The table below collects the mean nearest-neighbour distance and density of states near the Fermi level for 7 films that contain palladium. Every value comes from a PBEsol calculation carried out in GPAW.

| crystal | crystal structure | film | mean nearest-neighbour distance (Å) | DOS within 0.2 eV of the Fermi level (states/eV per atom) |
|---|---|---|---|---|
| NiPdSi2(010) | – | 11 Å, Si at the surface | 2.33 | 0.338 |
| CuAgPdSn(100) | Pmn2_1 | 9.0 Å | 2.71 | 0.384 |
| SrPd2As2(100) | I4/mmm | 8.7 Å | 2.60 | 0.397 |
| NiPdSiGe(010) | P2_1/m | 6.9 Å | 2.30 | 0.415 |
| Ni2Pd2Si3Ge(010) | – | 11 Å, Ge at the surface | 2.36 | 0.430 |
| PdSe2(010) | Pa-3 | 12.5 Å | 2.46 | 0.467 |
| NiPdGe2(010) | Pmc2_1 | 12.0 Å | 2.40 | 0.473 |

There is no evident connection between the density of states near the Fermi level and the mean nearest-neighbour distance of the crystals listed here.